## Computed density of states near the Fermi level, surface energy and work function of films that contain ruthenium

We calculate the density of states near the Fermi level, surface energy and work function of 8 films that contain ruthenium with r2SCAN in VASP and collect the values in the table below.

| crystal | crystal structure | film | DOS within 0.2 eV of the Fermi level (states/eV per atom) | surface energy (J/m²) | work function (eV) |
|---|---|---|---|---|---|
| Ru2Mo(110) | C2/m | 5.2 Å | 1.1 | 3.105 | 4.5 |
| TaRu3(111) | Cu3Au type | 6.7 Å | 1.1 | 2.542 | 4.8 |
| TaNb4Ru5(100) | C2/m | 13.2 Å | 0.6 | 2.485 | 3.9 |
| TaNbRu2(110) | P4/mmm | 4.3 Å | 0.9 | 2.469 | 4.4 |
| Pt3Ru2(10-11) | R-3m | 9.4 Å | 1.3 | 2.419 | 5.1 |
| Al3Ni2Ru(100) | Cmmm | 8.1 Å | 0.5 | 2.115 | 4.9 |
| TiRuO4(100) | P-42_1m | 9.3 Å | 0.6 | 1.430 | 6.5 |
| NiRuSi4(101) | P4/mmm | 6.4 Å | 0.4 | 1.204 | 5.1 |

The table shows a tendency for the work function to decrease as the surface energy increases. Ru2Mo(110) breaks the pattern relative to TaNb4Ru5(100). Its surface energy is higher (3.105 J/m² against 2.485 J/m²), and still its work function is larger (4.5 eV against 3.9 eV). Of all entries, Ru2Mo(110) reaches the highest surface energy (3.105 J/m²), while NiRuSi4(101) stays at the lowest (1.204 J/m²).